Maximum atomic spin moment and maximum gap near the Fermi level for point defects in crystals that contain chlorine

Unnamed-code calculations with HSE06 give the maximum atomic spin moment and maximum gap near the Fermi level listed here for 7 point defects in crystals that contain chlorine. Before these calculations, each structure was relaxed with PBEsol.

| crystal | crystal structure | defect | max. spin moment of an atom (μB) | max. gap near the Fermi level (eV) |
|---|---|---|---|---|
| Cs5RbCl6 | P-3m1 | Cl vacancy (site 1 of 3), cell of 35 atoms | 0.018 | 5.0 |
| Na6BrCl5 | C2/m | Cl vacancy (site 1 of 3), cell of 35 atoms | 0.019 | 4.1 |
| CdHClO | P6_3mc | Cd vacancy, cell of 31 atoms | 0.162 | 3.4 |
| Na3Ag2Cl5 | Immm | Ag vacancy, cell of 29 atoms | 0.177 | 3.6 |
| Cd2H2BrClO2 | P3m1 | 11.1% S | 0.485 | 2.1 |
| Cs3Rb3IBr2Cl3 | Cmm2 | Te-doped, cell of 36 atoms | 0.662 | 2.9 |
| Na6MnCl8 | Fm-3m | Cl vacancy (6-fold site), cell of 29 atoms | 4.487 | 3.3 |

Of all crystals here, the Cl vacancy in Na6MnCl8 has the largest maximum atomic spin moment and the Cl vacancy in Cs5RbCl6 the smallest. Where the maximum gap near the Fermi level is larger, the maximum atomic spin moment is usually smaller. The trend fails for the Cl vacancy in Na6MnCl8 against Cd2H2BrClO2 with 11.1% S. Maximum gap near the Fermi level: 3.3 eV and 2.1 eV. Maximum atomic spin moment: 4.487 μB and 0.485 μB. So the Cl vacancy in Na6MnCl8 has the larger maximum gap near the Fermi level, yet its maximum atomic spin moment is larger.